Calculated formation energy and mean nearest-neighbour distance of crystals that contain molybdenum

The table lists 12 crystals that contain molybdenum with their formation energy and mean nearest-neighbour distance. We calculate all values with LDA in SIESTA.

```
crystal     structure  formation energy (eV/atom)  mean nearest-neighbour distance (Å)
CrMo2N3         P-3m1                      -1.068                                 2.08
NbMoN            P3m1                      -0.867                                 2.11
VMo2N3            R32                      -1.285                                 2.11
NbMo2N3         P-3m1                      -1.254                                 2.16
MoSe3            Cmcm                      -0.042                                 2.39
Mo4SeS7            Pm                      -1.198                                 2.40
Mo4TeSe4S3         Pm                      -0.789                                 2.46
WMo3Se8          Pmm2                      -0.691                                 2.52
WMoSi4           Cmmm                      -0.513                                 2.58
VMoTe2Se2       P-6m2                      -0.445                                 2.60
ReMoTe4         P-6m2                       0.041                                 2.70
TiMoTe4        P2_1/m                      -0.480                                 2.72
```

VMo2N3 shows the lowest formation energy, -1.285 eV/atom. ReMoTe4 shows the highest, 0.041 eV/atom. The table shows a trend. The formation energy is usually higher in crystals whose mean nearest-neighbour distance is larger. An exception is WMo3Se8 against MoSe3. Its mean nearest-neighbour distance is larger (2.52 Å against 2.39 Å), yet its formation energy is lower (-0.691 eV/atom against -0.042 eV/atom).